# The elastic constant C33 and Grüneisen parameter of crystals that contain lithium

Calculations with PET-OMAD-S in UPET give the elastic constant C33 and Grüneisen parameter of the 13 crystals that contain lithium collected in the table.

```
crystal,structure,C33 (GPa),Grüneisen parameter at 300 K
LiAlO2,R-3m,237.4,1.4
LiNbO3,R3c,226.4,1.2
LiHF2,R-3m,205.4,1.6
LiO,P6_3/mmc,195.2,1.5
LiPd,WC type,145.7,1.3
LiInO2,I4_1/amd,120.4,0.4
LiBeP,P4/nmm,119.3,1.4
LiBeAs,P4/nmm,95.6,1.2
Li3Al2,R-3m,83.6,1.2
BaLiAs,P-6m2,64.9,1.5
LiGaSe2,I-42d,52.3,0.7
LiSbTe2,R-3m,50.6,2.0
LiMg,WC type,46.7,1.1
```

Ordering the crystals by elastic constant C33 does not bring any evident order to their Grüneisen parameter. With an elastic constant C33 of 120.4 GPa, LiInO2 is very close to LiBeP, at 119.3 GPa. The Grüneisen parameter is another matter: 0.4 for LiInO2, 1.4 for LiBeP.